**Calculated volume per atom, density and minimum direct gap for crystals of space group Pccn**

We calculated volume per atom, density and minimum direct gap for 7 crystals of space group Pccn. The method was PBEsol and the program was VASP 6.6.1. The results are collected in the table below.

```
crystal  volume per atom (Å³)  density (g/cm³)  minimum direct gap (eV)
CO2                       8.0             3.04                     5.78
As2O3                    15.5             4.24                     2.86
GeO2                     16.1             3.60                     3.23
Y2O3                     14.4             5.20                     3.09
Bi2O3                    17.5             8.87                     2.22
SnO2                     18.1             4.62                     0.51
SiO2                     13.8             2.41                     5.55
```

The minimum direct gap and the volume per atom tend to move in opposite directions. A crystal with a larger minimum direct gap usually has a smaller volume per atom. GeO2 and As2O3 go against this tendency. GeO2 has the larger minimum direct gap of the two (3.23 eV and 2.86 eV), but its volume per atom of 16.1 Å³ is larger than that of As2O3, which is 15.5 Å³. The largest minimum direct gap in this set belongs to CO2, and the smallest minimum direct gap belongs to SnO2. Their values are 5.78 eV and 0.51 eV.